Crystals that contain indium: densities of states near the Fermi level

The table below gives the densities of states near the Fermi level of 11 crystals that contain indium, calculated with rev-vdW-DF2 in VASP. For the structures themselves, I relied on an earlier relaxation with PBEsol. The mean atomic mass in the table is not a result of the calculations. It follows directly from the formula.

| crystal | structure | mean atomic mass (u) | DOS within 0.2 eV of the Fermi level (states/eV per atom) |
|---|---|---|---|
| AlInSbP | R3m | 73.63 | 0.07 |
| InCuSn2 | P-3m1 | 103.95 | 0.36 |
| InGeBiTe4 | I-4m2 | 129.55 | 0.38 |
| Mn2InB2 | Cmmm | 49.26 | 0.69 |
| In2Cu | Cmmm | 97.73 | 0.35 |
| GaInGeTe4 | I-4m2 | 109.65 | 0.53 |
| In3Ag3AuSb | Pmm2 | 123.35 | 0.35 |
| InGe | NiAs type | 93.72 | 0.47 |
| In2Ni2Au | P3m1 | 108.80 | 0.51 |
| In2Cu2Au | P3m1 | 110.74 | 0.25 |
| In2AuPd2 | P3m1 | 127.89 | 0.39 |

Of the crystals in the table, Mn2InB2 has the highest density of states near the Fermi level, at 0.69 states/eV per atom, and AlInSbP has the lowest density of states near the Fermi level, at 0.07 states/eV per atom. There is no evident connection between the density of states near the Fermi level and the mean atomic mass among these crystals. I should add that these calculations say nothing about whether every one of these crystals can be made. Some are known only on paper.